We ran PBE calculations in Quantum ESPRESSO 7.5 on 9 crystals that contain selenium and collected their band gaps in the table below. We did not relax the structures again here. They come from an earlier relaxation with PBEsol. Unlike the other columns, the mean atomic mass is simply worked out from the formula.

```json
[
  {"crystal": "NaAsTeSe (R3m)", "mean atomic mass (u)": 76.1, "band gap (eV)": 0.89},
  {"crystal": "Ta2SeSN2 (P4mm)", "mean atomic mass (u)": 83.5, "band gap (eV)": 0.00},
  {"crystal": "Cd2SeS (P6_3mc)", "mean atomic mass (u)": 84.0, "band gap (eV)": 0.74},
  {"crystal": "TiTeSe (P3m1)", "mean atomic mass (u)": 84.8, "band gap (eV)": 0.00},
  {"crystal": "SrSn2PbSe6 (P4/mmm)", "mean atomic mass (u)": 100.6, "band gap (eV)": 0.00},
  {"crystal": "Cd5PbTeSe5 (Cm)", "mean atomic mass (u)": 107.6, "band gap (eV)": 1.12},
  {"crystal": "CdPb2Se2S (Immm)", "mean atomic mass (u)": 119.5, "band gap (eV)": 0.32},
  {"crystal": "Hg4Pb4SeS7 (Cm)", "mean atomic mass (u)": 120.9, "band gap (eV)": 1.04},
  {"crystal": "Pb4Te2SeS (P2/m)", "mean atomic mass (u)": 149.4, "band gap (eV)": 0.47}
]
```

We see no clear connection between the mean atomic mass and the band gap in these crystals. Cd2SeS and TiTeSe have nearly the same mean atomic mass, 84.0 u and 84.8 u, but clearly different values of the band gap, 0.74 eV and 0.00 eV.

As a rule, PBE gives band gaps that are smaller than those measured.